Below you'll find the formation energy and band gap of 11 crystals of space group P-3m1. Everything was calculated in ABINIT at the PBEsol level. The mean atomic mass is fixed by the formula alone and isn't an output of the calculations.

| crystal | mean atomic mass (u) | formation energy (eV/atom) | band gap (eV) |
|---|---|---|---|
| Hf3SnC2 | 113.0 | 0.161 | 0.0 |
| Mg3Bi2 | 98.2 | -0.241 | 0.0 |
| GePb2Se3 | 120.7 | -0.416 | 0.0 |
| ZrTi2Os3 | 126.3 | -0.618 | 0.0 |
| VWN2 | 65.7 | -0.897 | 0.0 |
| Sc3Si2Cl | 37.7 | -0.898 | 0.0 |
| Sc3Ge2Cl | 52.6 | -1.006 | 0.0 |
| Sc3C2Cl | 32.4 | -1.062 | 0.4 |
| Li2GaBiO4 | 44.6 | -1.441 | 0.9 |
| ZrHfTiN3 | 59.9 | -1.936 | 0.0 |
| YGa2InO6 | 43.9 | -2.279 | 1.9 |

Roughly speaking, crystals with a higher mean atomic mass tend to have a higher formation energy too. One exception is ZrHfTiN3 against Sc3Si2Cl: ZrHfTiN3 has the higher mean atomic mass (59.9 u versus 37.7 u), but its formation energy is lower, -1.936 eV/atom versus -0.898 eV/atom. Here formation energy neither rises nor falls all the way as one element moves down its group: Sc3C2Cl -1.062 eV/atom, Sc3Si2Cl -0.898 eV/atom, Sc3Ge2Cl -1.006 eV/atom.

One thing to remember about PBEsol: its band gaps are usually on the small side compared with measurements.